Each row of the table corresponds to one of 15 crystals that contain oxygen and gives its minimum optical phonon frequency and density. The values were calculated with PET-OMAD-S using UPET 0.3.1.

| crystal | structure | min. optical phonon at Γ (cm⁻¹) | density (g/cm³) |
|---|---|---|---|
| MoSe2O9 | Cmmm | -209.8 | 4.2 |
| Na2ZrMoO6 | R3 | 89.3 | 4.5 |
| K2HgO2 | I4/mmm | 83.3 | 4.9 |
| K2TiWO6 | R3m | 155.1 | 5.6 |
| NaInO2 | R-3m | 142.8 | 5.7 |
| TiO | NiAs type | 236.1 | 5.7 |
| LiInO2 | R-3m | 122.7 | 5.9 |
| SnSiO4 | I4_1/a | 153.9 | 6.0 |
| Cu2O | Pn-3m | 36.4 | 6.3 |
| ScWO4 | Cmmm | 135.2 | 7.0 |
| ReW3O12 | Cm | -27.8 | 7.1 |
| PdO | P4_2/mmc | 157.3 | 8.3 |
| CoHgPd2O4 | C2/m | 28.4 | 8.7 |
| LuOF | R-3m | 98.6 | 9.2 |
| TaNbW2O8 | Cmm2 | 127.4 | 9.3 |

The density ranges from 4.2 g/cm³ for MoSe2O9 up to 9.3 g/cm³ for TaNbW2O8. There is no evident connection between the minimum optical phonon frequency and the density of the crystals listed here. With minimum optical phonon frequencies of 155.1 cm⁻¹ and 157.3 cm⁻¹, K2TiWO6 and PdO are almost alike in this respect, yet their densities differ clearly, at 5.6 g/cm³ and 8.3 g/cm³. Wherever a phonon table contains a negative frequency, that value denotes an imaginary mode, and the structure in question is therefore not stable as given. Whether every crystal in this set can be made is not something these calculations reveal, and some of the structures exist only on paper.